**Selected crystals of space group Imm2 that contain nitrogen: calculated mean nearest-neighbour distance and density**

The table lists the mean nearest-neighbour distance and density of 11 crystals of space group Imm2 that contain nitrogen, calculated with r2SCAN in VASP. Mean atomic masses are derived from the formulas, not from the calculations.

| crystal | mean nearest-neighbour distance (Å) | density (g/cm³) | mean atomic mass (u) |
|---|---|---|---|
| LiNO2 | 1.496 | 2.2 | 13.2 |
| NaNO2 | 1.556 | 2.2 | 17.2 |
| KNO2 | 1.641 | 1.9 | 21.3 |
| AlB3As2N2 | 1.763 | 3.2 | 29.7 |
| As3N5 | 1.812 | 5.4 | 36.9 |
| Sb3N5 | 2.017 | 6.7 | 54.4 |
| TiVW2N2 | 2.078 | 11.9 | 82.4 |
| Ta2NbN3 | 2.080 | 12.0 | 82.8 |
| YAl3InN5 | 2.082 | 5.6 | 35.5 |
| ZrHf3NbC3N2 | 2.253 | 10.9 | 78.4 |
| YSc3InN5 | 2.275 | 5.5 | 40.9 |

- A larger mean nearest-neighbour distance mostly goes with a higher mean atomic mass in these crystals.
- An exception is YAl3InN5: its mean nearest-neighbour distance is larger than that of Sb3N5 (2.082 Å against 2.017 Å), yet its mean atomic mass is lower (35.5 u against 54.4 u).
- Replacing one element by the next heavier member of its group raises the mean nearest-neighbour distance each time (LiNO2 1.496 Å, NaNO2 1.556 Å, KNO2 1.641 Å).